## Minimum direct gap, electron affinity and ionisation energy of films that contain oxygen

Calculated minimum direct gap, electron affinity and ionisation energy for 15 films that contain oxygen. Method: HSE06. Code: VASP. Before these runs, all structures were relaxed with r2SCAN.

| crystal | crystal structure | film | minimum direct gap (eV) | electron affinity (eV) | ionisation energy (eV) |
|---|---|---|---|---|---|
| LiTaO3(11-20) | R3c | 10.4 Å | 5.03 | 2.9 | 7.91 |
| RbSrCO3F(11-20) | P-6m2 | 5.3 Å | 4.96 | 1.4 | 6.38 |
| SrCaTi2O6(100) | I-42m | 5.4 Å | 4.77 | 1.8 | 6.56 |
| ZrGeO4(010) | P2_1/c | 9.3 Å | 4.64 | 4.1 | 8.71 |
| MgZnO2(110) | P4/mmm | 8.5 Å | 4.29 | 2.6 | 5.47 |
| MgO(11-20) | wurtzite | 5.0 Å | 4.20 | 2.2 | 6.39 |
| NbVO5(010) | Cm | 3.7 Å | 3.78 | 4.2 | 7.89 |
| LiSbO3(11-20) | R-3 | 5.2 Å | 3.65 | 4.6 | 8.19 |
| ScInO3(11-20) | R3m | 3.4 Å | 3.57 | 3.1 | 6.67 |
| LaCuO2(11-20) | R-3m | 5.8 Å | 3.12 | 1.3 | 4.30 |
| ThSeO(100) | P4/nmm | 8.0 Å | 2.66 | 2.4 | 5.10 |
| SrBi2O6(11-20) | P-31m | 11.1 Å | 2.39 | 5.8 | 8.17 |
| LaCuSeO(100) | P4/nmm | 4.0 Å | 2.08 | 2.5 | 4.56 |
| La2ZnNiO6(11-20) | R-3 | 5.5 Å | 1.59 | 5.6 | 7.20 |
| PbO2(001) | rutile | 8.5 Å | 1.01 | 6.6 | 7.63 |

For ionisation energy, ZrGeO4(010) is at the top with 8.71 eV and LaCuO2(11-20) at the bottom with 4.30 eV. Sorting by electron affinity roughly sorts by ionisation energy too. A larger electron affinity mostly goes with a higher ionisation energy. One case that does not fit: PbO2(001) against ZrGeO4(010). The electron affinity of PbO2(001) is larger (6.6 eV against 4.1 eV). Its ionisation energy is lower (7.63 eV against 8.71 eV). Another exception: MgZnO2(110) against SrCaTi2O6(100). The electron affinity of MgZnO2(110) is larger, 2.6 eV against 1.8 eV. Its ionisation energy is still lower, 5.47 eV against 6.56 eV.